Computed work function and mean nearest-neighbour distance for films that contain vanadium

For 10 films that contain vanadium, the work function and mean nearest-neighbour distance were calculated with PBE using VASP, and the results are given in the table.

| crystal | crystal structure | film | work function (eV) | mean nearest-neighbour distance (Å) |
|---|---|---|---|---|
| Sr2VO4(001) | I4/mmm | 6.4 Å | 1.841 | 2.148 |
| Ti3VCN(100) | Imm2 | 8.1 Å | 3.450 | 2.008 |
| TaV(100) | Cmmm | 6.4 Å | 3.792 | 2.614 |
| NbVN2(11-20) | P-6m2 | 5.7 Å | 3.971 | 2.004 |
| TiTa2VSi4(100) | – | 7 Å, V at the surface | 4.212 | 2.536 |
| Ta4V3Mo2C9(001) | – | 14 Å, Mo at the surface | 4.312 | 2.122 |
| VCoSi(010) | Pnma | 3.6 Å | 4.613 | 2.249 |
| VAs(001) | Pnma | 9.4 Å | 4.622 | 2.450 |
| VCrBC(110) | – | 8 Å, Cr at the surface | 4.791 | 2.013 |
| VRuO4(010) | Cmmm | 6.7 Å | 6.174 | 1.845 |

The work function and the mean nearest-neighbour distance do not appear to be related in any systematic way here. The work function is largest for VRuO4(010) (6.174 eV) and smallest for Sr2VO4(001) (1.841 eV).